**Calculated densities of states near the Fermi level of crystals that contain scandium**

Listed below are the densities of states near the Fermi level of 8 crystals that contain scandium, as calculated with PBEsol in GPAW. The crystal structures had previously been relaxed with PBE. No calculation is required for the mean atomic mass, which is determined by the formula.

```
crystal     structure  mean atomic mass (u)  DOS within 0.2 eV of the Fermi level (states/eV per atom)
ScAs        rock salt                 59.94                                                        0.1
ScAgSe2        P4/mmm                 77.69                                                        0.3
ScZn5          P6/mmm                 61.98                                                        0.4
Sc2AlGaSb4     P4/mmm                 84.21                                                        0.5
Sc4AlInIr2       Pmmm                 88.26                                                        0.6
ScFe5          P6/mmm                 54.03                                                        0.9
ScInSn2       Heusler                 99.30                                                        1.1
Sc3Al        P6_3/mmc                 40.46                                                        1.6
```

A clear correlation between mean atomic mass and density of states near the Fermi level is not found in the present data. Values of the density of states near the Fermi level range from 0.1 states/eV per atom for ScAs to 1.6 states/eV per atom for Sc3Al.